Calculated Poisson's ratio and maximum zone-centre phonon frequency without LO shift of crystals of three elements

This table lists the Poisson's ratio and maximum zone-centre phonon frequency without LO shift of 11 crystals of three elements. All values were calculated with PBE in CP2K.

```
crystal,Poisson's ratio,"max. phonon at Γ, no LO shift (cm⁻¹)"
NbNiMo2 (Heusler),0.4028,225.67
InAuSn2 (P-3m1),0.3614,123.00
ZrCdN2 (R-3m),0.3515,565.91
NbBiO4 (Cmmm),0.3374,716.64
Ti2NbPt (Heusler),0.3265,240.36
Lu2Hf2O7 (Fd-3m),0.2646,793.11
Sc3CdC (Pm-3m),0.2631,378.06
Pb4SeS3 (Pm-3m),0.2552,107.26
TiSiO4 (Cmmm),0.2493,828.13
CaCd2P2 (P-3m1),0.2483,242.14
Si2Ge3Sn (P3m1),0.2121,381.47
```

Now compare Poisson's ratio and maximum zone-centre phonon frequency without LO shift. In this table there is no clear relation between them. Compare TiSiO4 and CaCd2P2. Their Poisson's ratio is nearly the same: 0.2493 and 0.2483. Their maximum zone-centre phonon frequency without LO shift is clearly not: 828.13 cm⁻¹ and 242.14 cm⁻¹.